Here we have 8 crystals that contain germanium, and for each of them the effective hole mass and band gap as calculated with LDA. The calculations were run in CP2K 2026.2. The crystal structures were relaxed beforehand with PBEsol.

| crystal | hole mass (mₑ) | band gap (eV) |
|---|---|---|
| Si5GeP8 (Cc) | 1.35 | 0.5 |
| Mg2SiGeO6 (R3) | 2.07 | 4.5 |
| SiGe (Cm) | 0.14 | 0.5 |
| Ge2SiN4 (P2_1/m) | 1.31 | 3.1 |
| MgGe2SnN4 (Cm) | 0.79 | 0.7 |
| PbGeO3 (C2/m) | 0.57 | 1.0 |
| SiGe3O8 (C2) | 2.50 | 3.7 |
| Ge2Pb3Te5 (R-3m) | 0.09 | 0.5 |

As a rule, though not a strict one, the crystals with a larger effective hole mass are also those with a larger band gap. The tendency does not always hold. For Si5GeP8 the effective hole mass is 1.35 mₑ, for PbGeO3 it is 0.57 mₑ. The band gap of Si5GeP8 is 0.5 eV, which is smaller than the 1.0 eV of PbGeO3. The mean band gap is 3.1 eV for the 3 crystals that contain oxygen and 1.1 eV for all the others. The band gaps here come from LDA, which usually gives values smaller than measurement.